## Calculated minimum direct gaps for crystals of space group I-4m2

Calculations with HSEsol in VASP 6.6.1 provide the minimum direct gaps of the 10 crystals of space group I-4m2 compiled below. Before these calculations, all structures were relaxed with PBEsol. The mean atomic mass requires no calculation, since it is fixed by the chemical formula.

\begin{tabular}{lrr}
\hline
crystal & minimum direct gap (eV) & mean atomic mass (u) \\
\hline
GaIn2As3 & 0.5 & 87.35 \\
Si9Sn & 0.8 & 37.15 \\
Al3As2N & 1.0 & 40.80 \\
YSc2InN4 & 1.8 & 43.71 \\
Hf2SiPbO8 & 3.8 & 60.02 \\
Mg3SeS2 & 3.9 & 36.00 \\
ZrBN2Cl & 4.1 & 33.10 \\
Hf2SiSnO8 & 5.2 & 52.65 \\
ZrHf2SiO8 & 5.8 & 50.36 \\
Hf2SiGeO8 & 6.7 & 48.81 \\
\hline
\end{tabular}

Within the present data, the mean atomic mass gives no clear indication of the minimum direct gap. The minimum direct gap decreases monotonically along Hf2SiGeO8 6.7 eV, Hf2SiSnO8 5.2 eV, Hf2SiPbO8 3.8 eV, a series in which a single element is replaced by the next one down its group.

It should be kept in mind that such calculations do not show whether every crystal listed can be made. Some have so far been described only on paper.